# Calculated minimum direct gap and formation energy for crystals that contain phosphorus

The table lists the minimum direct gap and formation energy of 7 crystals that contain phosphorus, calculated with LDA in CP2K.

| crystal | minimum direct gap (eV) | formation energy (eV/atom) |
|---|---|---|
| Ga4AsP3 (I-42m) | 1.36 | -0.401 |
| Al5SbAs2P2 (Imm2) | 1.04 | -0.459 |
| B4SbAsP2 (Cm) | 1.05 | -0.058 |
| Ga3InP4 (R3m) | 0.95 | -0.349 |
| Al3GaAs3P (R3m) | 1.38 | -0.484 |
| Ga3B2P5 (R3m) | 1.02 | -0.198 |
| Al4As3P (Pc) | 1.43 | -0.531 |

Where the minimum direct gap is larger, the formation energy is usually lower. One exception is B4SbAsP2. It has a larger minimum direct gap than Ga3InP4, 1.05 eV against 0.95 eV, but a higher formation energy, -0.058 eV/atom against -0.349 eV/atom. A mean formation energy of -0.491 eV/atom holds for the 3 crystals that contain aluminium, and one of -0.252 eV/atom for the others. With almost equal minimum direct gap, 1.04 eV for Al5SbAs2P2 and 1.05 eV for B4SbAsP2, the two differ clearly in formation energy: -0.459 eV/atom against -0.058 eV/atom.